We run PBEsol calculations in VASP 6.6.1 on 10 crystals that contain lanthanum and collect their density and mean nearest-neighbour distance in the table below. One column is not a calculated result: the mean atomic mass, which we read off the formula.

| crystal | structure | density (g/cm³) | mean nearest-neighbour distance (Å) | mean atomic mass (u) |
|---|---|---|---|---|
| LaSc6AlN8 | C2/m | 4.831 | 2.15 | 34.23 |
| La6Ag2SiGeS14 | P3 | 4.979 | 2.43 | 66.61 |
| NaLaTiNbO6 | F-43m | 5.482 | 2.11 | 39.87 |
| LaN | P6_3/mmc | 6.070 | 2.46 | 76.46 |
| La4ZnAs4O | P-43m | 6.361 | 2.42 | 93.67 |
| LaLuB8 | Pmc2_1 | 6.467 | 1.91 | 40.04 |
| LaFeO3 | Imma | 7.215 | 2.03 | 48.55 |
| LaLu2YO6 | Pmn2_1 | 8.070 | 2.21 | 67.38 |
| LaCo2Ge2 | I4/mmm | 8.072 | 2.49 | 80.41 |
| LaRu2BiO6 | R32 | 8.935 | 2.09 | 64.60 |

If we compare any two crystals, the one with the larger mean nearest-neighbour distance most often has the higher mean atomic mass as well. Not every pair follows it. LaSc6AlN8 has a mean nearest-neighbour distance of 2.15 Å and LaFeO3 one of 2.03 Å, but the mean atomic mass of LaSc6AlN8 is 34.23 u, which is lower than the 48.55 u of LaFeO3. The mean nearest-neighbour distance runs from 1.91 Å for LaLuB8 up to 2.49 Å for LaCo2Ge2. The mean nearest-neighbour distance doesn't separate NaLaTiNbO6 from LaRu2BiO6 (2.11 Å against 2.09 Å), but the mean atomic mass does: 39.87 u against 64.60 u.